## Films with (100) faces: mean nearest-neighbour distance and surface energy

Below are the calculated mean nearest-neighbour distance and surface energy of 13 films with (100) faces. All values were obtained with PET-OMat-S in UPET.

| crystal | crystal structure | film | mean nearest-neighbour distance (Å) | surface energy (J/m²) |
|---|---|---|---|---|
| Sc4AlN5(100) | C2/m | 9.1 Å | 2.06 | 3.0 |
| ZrTiN(100) | Pmn2_1 | 4.8 Å | 2.02 | 2.1 |
| ZrVNi4(100) | C2/m | 7.8 Å | 2.48 | 2.0 |
| Ni3Cu4(100) | C2/m | 12.3 Å | 2.46 | 1.9 |
| NiRuSi4(100) | C2/m | 18.8 Å | 2.35 | 1.2 |
| Si3C(100) | Fmm2 | 8.5 Å | 1.88 | 1.2 |
| LaIr2As2(100) | P4/nmm | 4.3 Å | 2.55 | 0.9 |
| Al3Cu2Ag(100) | C2 | 4.5 Å | 2.63 | 0.6 |
| Sr2CuBr2O2(100) | I4/mmm | 4.0 Å | 2.38 | 0.6 |
| In3AsP2(100) | I-4m2 | 8.5 Å | 2.58 | 0.5 |
| KMgSb(100) | P4/nmm | 14.5 Å | 3.11 | 0.4 |
| Pb4TeSeS2(100) | C2/m | 14.0 Å | 2.84 | 0.4 |
| CdHg4S5(100) | Imm2 | 8.3 Å | 2.51 | 0.2 |

As a rule, though with exceptions, the crystals with a larger mean nearest-neighbour distance have a lower surface energy. The tendency does not hold for Al3Cu2Ag(100) and CdHg4S5(100). The mean nearest-neighbour distance of Al3Cu2Ag(100) is larger, 2.63 Å against 2.51 Å, but its surface energy, 0.6 J/m², is higher than that of CdHg4S5(100), 0.2 J/m².